### Films that contain niobium: calculated work function and density of states near the Fermi level

The table below lists the work function and density of states near the Fermi level of 8 films that contain niobium, as calculated with PBEsol in GPAW.

| crystal | crystal structure | film | work function (eV) | DOS within 0.2 eV of the Fermi level (states/eV per atom) |
|---|---|---|---|---|
| NbVN2(11-20) | P3m1 | 4.6 Å | 3.661 | 0.506 |
| ZrHfNbN3(010) | Imm2 | 8.9 Å | 2.492 | 0.405 |
| Nb2GeS(010) | Imm2 | 3.5 Å | 4.660 | 0.855 |
| Ta2NbIr(110) | Heusler | 6.8 Å | 4.631 | 0.989 |
| Zr3Nb(10-10) | – | 11 Å, Nb at the surface | 4.289 | 1.623 |
| NbWSi4(110) | – | 9 Å, Nb at the surface | 3.799 | 0.588 |
| NbAsP(100) | C2/m | 7.9 Å | 3.809 | 0.419 |
| NbVC2(11-20) | P-6m2 | 6.1 Å | 3.845 | 0.676 |

As a rule, though not without exceptions, the crystals with the larger work function are also those with the higher density of states near the Fermi level. This does not hold for Nb2GeS(010) and Zr3Nb(10-10). The work function is 4.660 eV for Nb2GeS(010) and 4.289 eV for Zr3Nb(10-10), whereas the density of states near the Fermi level is 0.855 states/eV per atom for Nb2GeS(010) and 1.623 states/eV per atom for Zr3Nb(10-10), so that the density of states near the Fermi level of Nb2GeS(010) is lower. Of the crystals in the table, Nb2GeS(010) has the largest work function, at 4.660 eV, and ZrHfNbN3(010) has the smallest, at 2.492 eV.